# Table of minimum direct gaps for crystals of four elements

We calculate the minimum direct gaps of 12 crystals of four elements with MS2 in GPAW 26.7.0, and the table below gives the results. The crystal structures come from an earlier relaxation with PBEsol. The column of mean atomic masses needs no calculation, since the formula fixes it.

```
crystal     structure  minimum direct gap (eV)  mean atomic mass (u)
YSc2In3N6        C2/m                      0.6                 50.61
K2BiSbS4         C2/m                      1.7                 67.15
TaNbCu6Te8      P-42m                      1.3                104.75
LuMgScO4         I4mm                      3.4                 44.03
LaYAl2O6          R32                      5.0                 37.78
Ta2NbSbO10         Pm                      2.6                 52.61
Ba2AlSbO6       Fm-3m                      2.0                 51.94
CsLiMoSe4       F-43m                      1.5                 78.81
ZrHfSi2O8       I-4m2                      5.6                 37.82
CsLiMoO4        F-43m                      4.8                 42.83
Ba2TiSnO6       Fm-3m                      3.5                 53.72
Zn2CdSnO4          Pm                      0.8                 53.23
```

Sorting the rows by mean atomic mass shows that the minimum direct gap mostly drops along the way, so a higher mean atomic mass tends to mean a smaller minimum direct gap. K2BiSbS4 and YSc2In3N6 go against this tendency. The mean atomic mass of K2BiSbS4 is higher (67.15 u against 50.61 u), yet its minimum direct gap is larger (1.7 eV against 0.6 eV). The tendency fails for Ba2TiSnO6 and Ba2AlSbO6 too. Here Ba2TiSnO6 reaches the higher mean atomic mass (53.72 u against 51.94 u), and yet the minimum direct gap of Ba2TiSnO6 is larger than that of Ba2AlSbO6, at 3.5 eV compared with 2.0 eV. The minimum direct gap ranges from 0.6 eV for YSc2In3N6 to 5.6 eV for ZrHfSi2O8. The 8 crystals that contain oxygen have a mean minimum direct gap of 3.5 eV, the others one of 1.3 eV. The mean atomic mass of Ba2TiSnO6 is 53.72 u and that of Zn2CdSnO4 is 53.23 u, almost the same, yet the minimum direct gap differs clearly, 3.5 eV against 0.8 eV. Calculations of this kind do not show whether all of these crystals can be made, and some exist only on paper.